For 10 crystals of three elements, the Fermi velocity, maximum zone-centre phonon frequency without LO shift and density of states near the Fermi level were calculated at the LDA level in ABINIT 10.8.3. The results are tabulated below.

| crystal | structure | mean Fermi velocity (×10⁵ m/s) | max. phonon at Γ, no LO shift (cm⁻¹) | DOS within 0.2 eV of the Fermi level (states/eV per atom) |
|---|---|---|---|---|
| ZrMoN2 | P-6m2 | 2.652 | 559.6 | 0.5 |
| LiAl2Pt | Heusler | 10.041 | 431.7 | 0.2 |
| Li2AgGe | F-43m | 9.729 | 386.1 | 0.3 |
| LiGa2Pt | Heusler | 10.796 | 349.5 | 0.2 |
| LiIn2Pt | Heusler | 10.888 | 304.8 | 0.2 |
| MgPdBi | half-Heusler | 8.665 | 206.1 | 0.4 |
| GeSnPb2 | P-4m2 | 7.025 | 177.4 | 0.2 |
| YCu2Pb | Heusler | 8.828 | 173.2 | 0.3 |
| MgAgBi | half-Heusler | 8.518 | 166.9 | 0.2 |
| HfGaAu2 | Heusler | 7.976 | 122.1 | 0.3 |

The highest maximum zone-centre phonon frequency without LO shift in the table belonged to ZrMoN2, at 559.6 cm⁻¹, and the lowest to HfGaAu2, at 122.1 cm⁻¹. The maximum zone-centre phonon frequency without LO shift and the Fermi velocity appeared unrelated for this set. In the series LiAl2Pt 431.7 cm⁻¹, LiGa2Pt 349.5 cm⁻¹, LiIn2Pt 304.8 cm⁻¹, where one element moved down a group, the maximum zone-centre phonon frequency without LO shift fell at each step. Of the entries, 4 contain lithium. Their mean maximum zone-centre phonon frequency without LO shift was 368.0 cm⁻¹, against 234.2 cm⁻¹ for the others.